### Formation energy, density and volume per atom of crystals of space group I4_1/amd

Using MACE 0.3.16 with MACE-MPA-0+D3(BJ), we calculated the formation energy, density and volume per atom for 11 crystals of space group I4_1/amd. The table shows what came out. Note for the mean atomic mass: it comes from the formula alone, not from the calculations.

| crystal | formation energy (eV/atom) | density (g/cm³) | volume per atom (Å³) | mean atomic mass (u) |
|---|---|---|---|---|
| LuPO4 | -3.3131 | 6.539 | 11.43 | 44.99 |
| YPO4 | -3.2744 | 4.200 | 12.12 | 30.65 |
| NaLuO2 | -3.1205 | 7.586 | 12.58 | 57.49 |
| NaScO2 | -3.0282 | 3.660 | 11.34 | 24.99 |
| NbBO4 | -2.6948 | 5.138 | 9.03 | 27.95 |
| ZrSnO4 | -2.4830 | 5.593 | 13.55 | 45.66 |
| SnSiO4 | -2.3327 | 5.405 | 10.79 | 35.13 |
| SnO2 | -1.8344 | 6.023 | 13.85 | 50.24 |
| ScAlN2 | -1.6530 | 4.238 | 9.79 | 24.99 |
| CaLi4N2 | -0.6450 | 1.867 | 12.18 | 13.69 |
| SrLi4N2 | -0.5821 | 2.577 | 13.20 | 20.48 |

The density and the mean atomic mass mostly rise together here. LuPO4 and ZrSnO4 go against this. Although LuPO4 has the higher density of the two, 6.539 g/cm³ against 5.593 g/cm³, its mean atomic mass is lower, 44.99 u against 45.66 u. Because density equals the mean atomic mass over the volume per atom, a crystal with heavier atoms can still be the less dense one if those atoms take up enough room. This is what happens for ZrSnO4, with a volume per atom of 13.55 Å³ against 11.43 Å³ for LuPO4. Of the crystals in the table, NaLuO2 has the highest density, at 7.586 g/cm³, and CaLi4N2 has the lowest density, at 1.867 g/cm³. Taking only the 8 crystals that contain oxygen, we get a mean density of 5.518 g/cm³. The other crystals give 2.894 g/cm³.